## Formation energy, shear modulus, transverse speed of sound and maximum zone-centre phonon frequency without LO shift of crystals of space group Fm-3m

Below are the formation energy, shear modulus, transverse speed of sound and maximum zone-centre phonon frequency without LO shift of 8 crystals of space group Fm-3m. They come from PBEsol calculations in VASP.

```
crystal    formation energy (eV/atom)  shear modulus (GPa)  transverse speed of sound (km/s)  max. phonon at Γ, no LO shift (cm⁻¹)
LaAl2BiO6                     -2.8049                  132                               4.1                                   787
Ba2NbFeO6                     -2.6414                   59                               3.0                                   744
Cs2WCl6                       -1.4312                    6                               1.2                                   341
Rb2WCl6                       -1.3944                    8                               1.4                                   349
K2WCl6                        -1.3651                    8                               1.6                                   357
Cs2PdCl6                      -1.2864                    7                               1.3                                   338
Cs2TeI6                       -1.0374                    6                               1.1                                   162
AlRe3                          0.0102                  104                               2.5                                   329
```

In most cases, a higher transverse speed of sound goes with a higher shear modulus. Ba2NbFeO6 and AlRe3 go against this trend. The transverse speed of sound of Ba2NbFeO6 is higher (3.0 km/s against 2.5 km/s). Yet its shear modulus is lower: 59 GPa against 104 GPa. The 4 crystals that contain chlorine have a mean shear modulus of 7 GPa. The others have a mean of 75 GPa.